This table collects LDA results for the ionisation energy and minimum direct gap of 7 films that contain strontium. I performed the calculations with SIESTA 5.4.2. For the crystal structures, I relied on a prior relaxation performed with PBEsol.

\begin{tabular}{lrrrr}
\hline
crystal & crystal structure & film & ionisation energy (eV) & minimum direct gap (eV) \\
\hline
Sr2ZrHfO6(100) & I4/m & 11.5 Å & 6.0 & 3.8 \\
SrHfO3(100) & Pnma & 8.6 Å & 6.0 & 3.7 \\
Sr2ScVO6(100) & I4/m & 5.5 Å & 5.6 & 2.0 \\
Sr2MgWO6(100) & I4/m & 8.3 Å & 5.4 & 1.7 \\
BaSrZnAs2(11-20) & P3m1 & 6.6 Å & 3.6 & 1.0 \\
BaSrCuO3(010) & Imm2 & 8.1 Å & 3.3 & 0.6 \\
Sr2ZrHfN4(010) & C2/m & 8.3 Å & 2.3 & 0.3 \\
\hline
\end{tabular}

- The minimum direct gap ranges from 0.3 eV for Sr2ZrHfN4(010) to 3.8 eV for Sr2ZrHfO6(100).
- Crystals with a larger minimum direct gap tend to have a higher ionisation energy as well.
- The 3 crystals that contain hafnium have a mean minimum direct gap of 2.6 eV, against 1.3 eV for the rest.